Calculated values of elastic constant C12, elastic constant C33, transverse speed of sound and volume per atom for 12 crystals of space group R3m that contain selenium follow. All runs used PET-OMat-S in UPET.

```
crystal	C12 (GPa)	C33 (GPa)	transverse speed of sound (km/s)	volume per atom (Å³)
Cu4Se3C4SN4	25.20	184.58	2.2	19.47
AlHgSbSe	26.40	86.37	1.9	30.40
Zn5Te4Se	32.07	85.01	2.0	28.36
Cd4HgSe4S	34.65	75.14	1.6	29.30
Cd5Hg3Se4S4	35.24	78.30	1.6	28.30
KVSe2	38.83	82.43	1.9	24.08
MgHg4SeS4	39.61	80.94	1.6	26.91
CdCuSe2	42.51	81.23	1.4	24.86
MnCuTeSe	46.88	96.48	1.9	20.02
InAuTeSe	48.42	52.04	1.2	32.10
Ni2SeS	63.40	169.83	2.8	14.91
MgCu4SeS4	63.48	105.75	1.8	19.26
```

As a rule, a higher elastic constant C33 goes with a smaller volume per atom in this table. Compare AlHgSbSe and MgHg4SeS4: the elastic constant C33 is 86.37 GPa against 80.94 GPa, the volume per atom 30.40 Å³ against 26.91 Å³, so AlHgSbSe combines a higher elastic constant C33 with a volume per atom that is larger.

The volume per atom ranges from 14.91 Å³ for Ni2SeS to 32.10 Å³ for InAuTeSe. Mean volume per atom: 20.90 Å³ for the 4 crystals that contain copper, 26.80 Å³ for the rest.